The extinction coefficient at 193 nm, onset of strong absorption and median optical transition energy of 9 crystals that contain sodium were calculated with PBEsol in VASP 6.6.1 and are gathered in the table that follows. The mean atomic mass needs no calculation of this kind, since it is fixed by the formula of each crystal.

\begin{tabular}{lrrrrr}
\hline
crystal & structure & mean atomic mass (u) & extinction coefficient at 193 nm & onset of absorption above 10 per μm (eV) & median optical transition energy (eV) \\
\hline
KNa3H4S4 & P1 & 20 & 0.901 & 5.05 & 7.466 \\
NaHS & Pmc2\_1 & 19 & 0.901 & 5.04 & 7.447 \\
K3NaH4S4 & P1 & 23 & 0.916 & 4.98 & 7.697 \\
NaCdF3 & cubic perovskite & 38 & 0.486 & 4.69 & 10.484 \\
Na2AlBS4 & I-4 & 27 & 2.067 & 4.22 & 6.405 \\
NaNbO3 & P4mm & 33 & 0.935 & 3.40 & 5.401 \\
Na3Al2AgB2S8 & C2 & 32 & 1.970 & 3.28 & 6.216 \\
NaAlAgBS4 & I-4 & 37 & 1.680 & 3.07 & 6.025 \\
NaAl2Ag3B2S8 & C2 & 42 & 1.678 & 3.02 & 5.835 \\
\hline
\end{tabular}

On the whole, the mean atomic mass runs against the onset of strong absorption. Where the onset of strong absorption is higher, the mean atomic mass is usually lower. Among the crystals that break the pattern are NaCdF3 and Na3Al2AgB2S8, where a higher onset of strong absorption for NaCdF3 (4.69 eV against 3.28 eV) goes with a higher mean atomic mass (38 u against 32 u). The highest onset of strong absorption in the set belongs to KNa3H4S4 (5.05 eV), and the lowest belongs to NaAl2Ag3B2S8 (3.02 eV). Averaged over the 3 crystals that contain silver, the onset of strong absorption is 3.12 eV, against 4.56 eV for the rest.